### Drude plasma energy, volume per atom, product of resistivity and mean free path and density of states near the Fermi level of crystals that contain iron

So we have 6 crystals that contain iron. For each, the table shows the Drude plasma energy, volume per atom, product of resistivity and mean free path and density of states near the Fermi level, calculated with PBEsol. The code was VASP 6.6.1.

<table>
<tr><th>crystal</th><th>structure</th><th>Drude plasma energy (eV)</th><th>volume per atom (Å³)</th><th>resistivity × mean free path (×10⁻¹⁶ Ω m²)</th><th>DOS within 0.2 eV of the Fermi level (states/eV per atom)</th></tr>
<tr><td>Fe2CoPt</td><td>Cmmm</td><td>5.6</td><td>12.24</td><td>8.00</td><td>0.92</td></tr>
<tr><td>FeCo2Pd</td><td>P4/mmm</td><td>6.2</td><td>11.80</td><td>7.04</td><td>0.92</td></tr>
<tr><td>FeCoNi</td><td>P3m1</td><td>5.7</td><td>10.63</td><td>6.57</td><td>1.26</td></tr>
<tr><td>FeNi3</td><td>Cmmm</td><td>6.2</td><td>10.59</td><td>6.41</td><td>1.06</td></tr>
<tr><td>FeNi2Pt</td><td>R-3m</td><td>6.3</td><td>12.08</td><td>6.38</td><td>1.05</td></tr>
<tr><td>FeCo</td><td>WC type</td><td>6.2</td><td>9.82</td><td>4.10</td><td>1.74</td></tr>
</table>

Now compare the volume per atom with the density of states near the Fermi level. A larger volume per atom mostly comes with a lower density of states near the Fermi level. The trend isn't perfect. Compare FeCoNi with FeNi3. Volume per atom: 10.63 Å³ and 10.59 Å³. Density of states near the Fermi level: 1.26 states/eV per atom and 1.06 states/eV per atom. So FeCoNi has the larger volume per atom, but its density of states near the Fermi level is higher.